Listed here are 15 crystals that contain oxygen with their density of states near the Fermi level and net spin moment per atom, each obtained from an LDA calculation in VASP. As input, the calculations used structures previously relaxed with PBE.

```
crystal      structure  DOS within 0.2 eV of the Fermi level (states/eV per atom)  net moment per atom (μB)
La2TiFeO6       P4/mmm                                                      0.355                      0.25
NbRuPb2O6         I4/m                                                      0.385                      0.10
Ca2NbRuO6         I4/m                                                      0.403                      0.10
TiRuPb2O6       P4/mmm                                                      0.408                      0.00
La2ScFeO6       P4/mmm                                                      0.425                      0.22
Mn2Bi2Se2O3     I4/mmm                                                      0.431                      0.92
FeNi2SbO6           R3                                                      0.512                      0.50
Sc2CoRuO6         C2/m                                                      0.519                      0.30
TiHClO            Pmm2                                                      0.575                      0.24
LaTiO3            P3m1                                                      0.636                      0.17
TiTaO4            Cmmm                                                      0.658                      0.00
CaIrO3            Cmcm                                                      0.738                      0.00
KLaRu2O6        P4/mmm                                                      0.741                      0.00
Ti2NbPbO6       P4/mmm                                                      0.874                      0.00
MnFeO2        I4_1/amd                                                      0.880                      2.08
```

The 4 crystals that contain iron have a mean net spin moment per atom of 0.76 μB, and the others one of 0.17 μB. No clear connection between net spin moment per atom and density of states near the Fermi level appears in these results.